# Results for crystals that contain lithium: product of resistivity and mean free path and Drude plasma energy

Runs with PBE in SIESTA 5.4.2 give the product of resistivity and mean free path and Drude plasma energy of 6 crystals that contain lithium shown below. Structure relaxation precedes these calculations and uses PBEsol. The atomic mass column needs no calculation. Each value derives from the formula.

| crystal | resistivity × mean free path (×10⁻¹⁶ Ω m²) | Drude plasma energy (eV) | mean atomic mass (u) |
|---|---|---|---|
| SrLi (CsCl type) | 12.38 | 4.94 | 47.28 |
| LiZn (Fd-3m) | 8.33 | 8.01 | 36.16 |
| Li3Ga2 (R-3m) | 15.27 | 5.72 | 32.05 |
| Ca3Li (Cu3Au type) | 15.50 | 3.61 | 31.79 |
| CaLi (CsCl type) | 11.00 | 5.53 | 23.51 |
| CaLi3 (Cu3Au type) | 10.26 | 5.65 | 15.22 |

At the top in product of resistivity and mean free path stands Ca3Li with 15.50 ×10⁻¹⁶ Ω m², at the bottom LiZn with 8.33 ×10⁻¹⁶ Ω m². Sorting by Drude plasma energy roughly reverses the order by product of resistivity and mean free path: the higher the Drude plasma energy, the smaller the product of resistivity and mean free path, on the whole. Exceptions exist, among them Li3Ga2 and CaLi. The Drude plasma energy of Li3Ga2 is higher (5.72 eV versus 5.53 eV), while its product of resistivity and mean free path is larger (15.27 ×10⁻¹⁶ Ω m² versus 11.00 ×10⁻¹⁶ Ω m²). With almost equal Drude plasma energies (5.72 eV and 5.65 eV), Li3Ga2 and CaLi3 still differ clearly in product of resistivity and mean free path: 15.27 ×10⁻¹⁶ Ω m² against 10.26 ×10⁻¹⁶ Ω m².